On the band gap and surface energy of films that contain selenium

The table below lists the band gap and surface energy of 9 films that contain selenium, as they were calculated with PBEsol in VASP.

| crystal | crystal structure | film | band gap (eV) | surface energy (J/m²) |
|---|---|---|---|---|
| CdSnTeSe(11-20) | R3m | 6.4 Å | 1.3 | 0.28 |
| MgCuSe2(100) | Pmn2_1 | 8.0 Å | 0.0 | 0.37 |
| SnPb5Se6(010) | C2/m | 6.4 Å | 0.0 | 0.55 |
| Ag2Se(100) | P2_12_12_1 | 4.5 Å | 1.2 | 0.34 |
| Cd2TeSe(11-20) | P3m1 | 4.5 Å | 2.2 | 0.23 |
| PdSe(10-10) | NiAs type | 13.3 Å | 0.0 | 0.61 |
| HfSnSe4(001) | I4_1/a | 10.3 Å | 0.0 | 0.49 |
| GaAgTeSe(010) | Cc | 4.3 Å | 2.0 | 0.27 |
| HgSe(110) | zinc blende | 6.6 Å | 0.7 | 0.23 |

In most cases, a crystal with a larger band gap than another had a lower surface energy. An exception was found in CdSnTeSe(11-20) and HgSe(110). Although the band gap was larger for CdSnTeSe(11-20) (1.3 eV) than for HgSe(110) (0.7 eV), the surface energy of CdSnTeSe(11-20) was higher: 0.28 J/m² against 0.23 J/m².